**Calculated density of states near the Fermi level and maximum atomic spin moment of films with (111) faces**

Shown below are 6 films with (111) faces with their density of states near the Fermi level and maximum atomic spin moment. All values were calculated with PW91 using FLEUR MaX-R8.1. The geometries come from an earlier relaxation with PBE.

```json
[
  {"crystal": "Co(111)", "crystal structure": "fcc", "film": "4.1 Å", "DOS within 0.2 eV of the Fermi level (states/eV per atom)": 0.8, "max. spin moment of an atom (μB)": 1.75},
  {"crystal": "Co2Ir4P3(111)", "crystal structure": "–", "film": "10 Å, Co at the surface", "DOS within 0.2 eV of the Fermi level (states/eV per atom)": 0.9, "max. spin moment of an atom (μB)": 1.12},
  {"crystal": "Co3Cu(111)", "crystal structure": "Cu3Au type", "film": "6.1 Å", "DOS within 0.2 eV of the Fermi level (states/eV per atom)": 0.9, "max. spin moment of an atom (μB)": 1.82},
  {"crystal": "Fe3Ni3Pt2(111)", "crystal structure": "–", "film": "9 Å, Ni at the surface", "DOS within 0.2 eV of the Fermi level (states/eV per atom)": 1.0, "max. spin moment of an atom (μB)": 2.88},
  {"crystal": "Mn3Fe3Pt2(111)", "crystal structure": "–", "film": "9 Å, Mn at the surface", "DOS within 0.2 eV of the Fermi level (states/eV per atom)": 1.1, "max. spin moment of an atom (μB)": 3.50},
  {"crystal": "Fe3Pt(111)", "crystal structure": "–", "film": "9 Å, Fe at the surface", "DOS within 0.2 eV of the Fermi level (states/eV per atom)": 1.2, "max. spin moment of an atom (μB)": 2.87}
]
```

There is a tendency for a larger maximum atomic spin moment to go with a higher density of states near the Fermi level. One counterexample is Co(111), whose maximum atomic spin moment of 1.75 μB is larger than that of Co2Ir4P3(111) (1.12 μB), although its density of states near the Fermi level, 0.8 states/eV per atom, is lower than the 0.9 states/eV per atom of Co2Ir4P3(111).